Calculated mean nearest-neighbour distance and density for crystals of space group I4/mmm

The table lists the mean nearest-neighbour distance and density of 13 crystals of space group I4/mmm, calculated with MACE-MPA-0 in MACE 0.3.16. No calculation is needed for the mean atomic mass, which the formula fixes.

\begin{tabular}{lrrr}
\hline
crystal & mean nearest-neighbour distance (Å) & mean atomic mass (u) & density (g/cm³) \\
\hline
ScAu2 & 2.8890 & 146.3 & 12.9 \\
AlRe2 & 2.6458 & 133.1 & 15.5 \\
In3Sn & 3.3749 & 115.8 & 7.0 \\
Er2BiO2 & 2.4912 & 115.1 & 9.3 \\
BaMg2Sb2 & 3.0727 & 85.9 & 4.5 \\
CsAgO & 2.3904 & 85.6 & 5.0 \\
HfF2 & 2.2981 & 72.2 & 9.7 \\
GdCo2Si2 & 2.4369 & 66.3 & 7.3 \\
La4Ni3O8 & 2.1907 & 57.3 & 6.6 \\
HfSn2O6 & 2.1989 & 56.9 & 8.6 \\
Rb3RuF6 & 2.2430 & 47.1 & 3.7 \\
Na2La2Si3O10 & 1.9132 & 33.4 & 5.0 \\
VO2 & 1.7944 & 27.6 & 1.9 \\
\hline
\end{tabular}

As the mean atomic mass rises, the mean nearest-neighbour distance mostly rises too, though not in every case. ScAu2 runs against this trend: its mean atomic mass is higher than that of In3Sn (146.3 u against 115.8 u), yet its mean nearest-neighbour distance, at 2.8890 Å, is smaller than the 3.3749 Å of In3Sn. Here too the tendency fails, for AlRe2 and BaMg2Sb2. AlRe2 has the higher mean atomic mass (133.1 u against 85.9 u), and still its mean nearest-neighbour distance is smaller (2.6458 Å against 3.0727 Å for BaMg2Sb2). Of all entries, In3Sn has the largest mean nearest-neighbour distance, at 3.3749 Å, and VO2 the smallest, at 1.7944 Å.